The minimum optical phonon frequency, maximum zone-centre phonon frequency without LO shift, density and volume per atom in the following table were computed in VASP 6.6.1 with PBEsol, for 9 crystals of space group Fd-3m.

| crystal | min. optical phonon at Γ (cm⁻¹) | max. phonon at Γ, no LO shift (cm⁻¹) | density (g/cm³) | volume per atom (Å³) |
|---|---|---|---|---|
| Ir | -131.9 | 327.15 | 21.050 | 15.2 |
| Pd | -61.1 | 359.68 | 11.506 | 15.4 |
| Hf3N4 | 66.9 | 812.94 | 10.836 | 12.9 |
| AlIn | 99.7 | 146.07 | 5.458 | 21.6 |
| Sn3N4 | 100.0 | 715.36 | 7.401 | 13.2 |
| MgZn | 105.8 | 277.15 | 4.338 | 17.2 |
| Al3S4 | 124.9 | 396.81 | 2.783 | 17.8 |
| TaW | 165.5 | 198.87 | 18.349 | 16.5 |
| Ni3N4 | 207.4 | 686.93 | 6.287 | 8.8 |

Looking down the columns, the crystals with the higher maximum zone-centre phonon frequency without LO shift usually have the smaller volume per atom. Al3S4 and Ir go against this. The maximum zone-centre phonon frequency without LO shift of Al3S4 is higher (396.81 cm⁻¹ against 327.15 cm⁻¹), but its volume per atom is larger than that of Ir (17.8 Å³ against 15.2 Å³). On average, the volume per atom is 11.6 Å³ for the 3 crystals that contain nitrogen and 17.3 Å³ for the remaining ones. In the phonon table, a negative frequency stands for an imaginary one. It means the structure is not stable in this form.